Each row gives the calculated minimum direct gap, electron affinity and ionisation energy of one of 8 films with (001) faces (LAK, VASP). The crystal structures were relaxed beforehand with PBE.

```
crystal      crystal structure              film  minimum direct gap (eV)  electron affinity (eV)  ionisation energy (eV)
KI(001)              rock salt            18.0 Å                      4.4                   1.620                    6.01
GeO2(001)             P4_12_12             7.3 Å                      2.6                   5.859                    8.49
Si(001)                diamond   9.6 Å, H-capped                      1.9                   3.513                    5.41
Bi2Se3(001)               Pnma            22.9 Å                      1.4                   4.226                    5.66
CdSnO3(001)               Pnma             5.6 Å                      1.4                   5.273                    6.56
Ge(001)                diamond  17.3 Å, H-capped                      1.1                   3.634                    4.70
ScN(001)             rock salt             9.0 Å                      0.7                   3.130                    3.79
CoSbS(001)               P2_13            11.7 Å                      0.6                   4.438                    4.93
```

GeO2(001) has the highest ionisation energy in the table, 8.49 eV, and ScN(001) the lowest, 3.79 eV. Broadly, minimum direct gap and ionisation energy rise together, so a larger minimum direct gap usually means a higher ionisation energy. Compare Si(001) and CdSnO3(001): the minimum direct gap is 1.9 eV against 1.4 eV, so larger for Si(001), but the ionisation energy of Si(001), 5.41 eV, is lower than the 6.56 eV of CdSnO3(001).